### Computed values for crystals of space group Pm: mean nearest-neighbour distance, density, band gap and effective electron mass

The table below gives the mean nearest-neighbour distance, density, band gap and effective electron mass of 14 crystals of space group Pm, calculated with PBE in VASP.

```
crystal       mean nearest-neighbour distance (Å)  density (g/cm³)  band gap (eV)  electron mass (mₑ)
Ca4Se3SO12                                  1.826            3.470            3.9               1.545
V3B3N8                                      1.646            3.585            0.3               1.023
YScBN3                                      1.822            3.958            0.9               0.686
TaNbP2O10                                   1.656            4.320            2.5               2.633
GaIn3P4                                     2.485            4.473            0.5               0.057
Nb2VSbO10                                   1.873            4.547            0.8               2.298
Cd2SeSO8                                    1.700            4.659            2.2               0.400
MgZn2CdTe3Se                                2.642            4.938            0.9               0.098
Mg2AlGaIn2O8                                1.976            5.059            2.2               0.268
Y3Sc4GaN8                                   2.231            5.151            0.4               0.239
B4Sb2AsP                                    2.069            5.279            0.5               0.309
Ge3SnTe2SeS                                 2.692            5.470            0.6               0.391
Ta3B3N8                                     1.700            7.189            0.9               1.179
HfSiC2                                      1.973            7.695            0.4               0.793
```

The mean nearest-neighbour distances and effective electron masses broadly run in opposite directions: crystals with a larger mean nearest-neighbour distance mostly show a smaller effective electron mass. Nb2VSbO10 is an exception: its mean nearest-neighbour distance is larger than that of Cd2SeSO8 (1.873 Å against 1.700 Å), yet its effective electron mass is larger (2.298 mₑ against 0.400 mₑ). Although their mean nearest-neighbour distances are almost equal, at 1.646 Å and 1.656 Å, V3B3N8 and TaNbP2O10 differ clearly in effective electron mass: 1.023 mₑ against 2.633 mₑ. With PBE, calculated volumes are generally slightly above the measured values, so the densities come out slightly low.